### Overview of heat capacity at 300 K, bulk modulus and entropy at 298 K in crystals that contain lanthanum

The table lists the heat capacity at 300 K, bulk modulus and entropy at 298 K of 12 crystals that contain lanthanum, calculated with PBEsol in VASP 6.6.1.

<table>
<tr><th>crystal</th><th>structure</th><th>isobaric heat capacity at 300 K (J/(K·mol of atoms))</th><th>bulk modulus (GPa)</th><th>entropy at 298 K (J/(K·mol of atoms))</th></tr>
<tr><td>LaSn2Pb</td><td>P4/mmm</td><td>25.8</td><td>60.42</td><td>49.9</td></tr>
<tr><td>LaScAs2</td><td>P4/mmm</td><td>24.6</td><td>75.87</td><td>36.8</td></tr>
<tr><td>La2SeS</td><td>P4/mmm</td><td>24.5</td><td>83.58</td><td>36.5</td></tr>
<tr><td>La2AsP</td><td>P4/mmm</td><td>24.1</td><td>74.25</td><td>36.0</td></tr>
<tr><td>LaS</td><td>rock salt</td><td>23.9</td><td>90.38</td><td>33.3</td></tr>
<tr><td>LaY3S4</td><td>Pm-3m</td><td>23.7</td><td>99.45</td><td>30.9</td></tr>
<tr><td>LaIrSi3</td><td>I4mm</td><td>22.8</td><td>134.39</td><td>28.6</td></tr>
<tr><td>LaOs2Si2</td><td>I4/mmm</td><td>22.8</td><td>152.16</td><td>30.1</td></tr>
<tr><td>LaFe2P2</td><td>I4/mmm</td><td>22.1</td><td>134.89</td><td>25.4</td></tr>
<tr><td>La2O3</td><td>R-3c</td><td>21.9</td><td>106.39</td><td>26.5</td></tr>
<tr><td>LaNbO4</td><td>C2/c</td><td>19.8</td><td>129.21</td><td>20.7</td></tr>
<tr><td>LaAsO4</td><td>I4_1/a</td><td>19.1</td><td>137.38</td><td>20.3</td></tr>
</table>

Across the table, LaSn2Pb is at the top end of the entropy at 298 K range with 49.9 J/(K·mol of atoms), and LaAsO4 is at the bottom end with 20.3 J/(K·mol of atoms). Ranked by heat capacity at 300 K, the crystals largely follow the same ranking in entropy at 298 K, but the match is not exact. Compare LaFe2P2 and La2O3: the heat capacity at 300 K is 22.1 J/(K·mol of atoms) for LaFe2P2 and 21.9 J/(K·mol of atoms) for La2O3, so LaFe2P2 has the higher heat capacity at 300 K. Its entropy at 298 K is nevertheless lower, at 25.4 J/(K·mol of atoms) against 26.5 J/(K·mol of atoms). A mean entropy at 298 K of 22.5 J/(K·mol of atoms) is found for the 3 crystals that contain oxygen. The other crystals average 34.2 J/(K·mol of atoms).